Table of minimum direct gaps for crystals that contain oxygen

For 9 crystals that contain oxygen, we calculated the minimum direct gaps with PBE+D3(BJ), running CP2K. Here is what came out. The mean atomic mass is given by the formula of each crystal and is not an output of the calculations.

| crystal | minimum direct gap (eV) | mean atomic mass (u) |
|---|---|---|
| TlSbO2 (P4mm) | 1.6 | 89.53 |
| ZnSn3O4 (P4mm) | 1.3 | 60.69 |
| LuBO3 (R-3c) | 5.6 | 46.76 |
| AlAgO2 (R-3m) | 2.9 | 41.71 |
| AlInO3 (P6_3/mmc) | 2.5 | 37.96 |
| SnSiO4 (Pmmm) | 1.4 | 35.13 |
| Mg2Zn3O5 (I-4m2) | 1.3 | 32.47 |
| Li2TeO3 (C2/c) | 3.5 | 31.58 |
| SiO2 (fluorite) | 2.0 | 20.03 |

Put side by side, the mean atomic mass and minimum direct gap values show no clear pattern.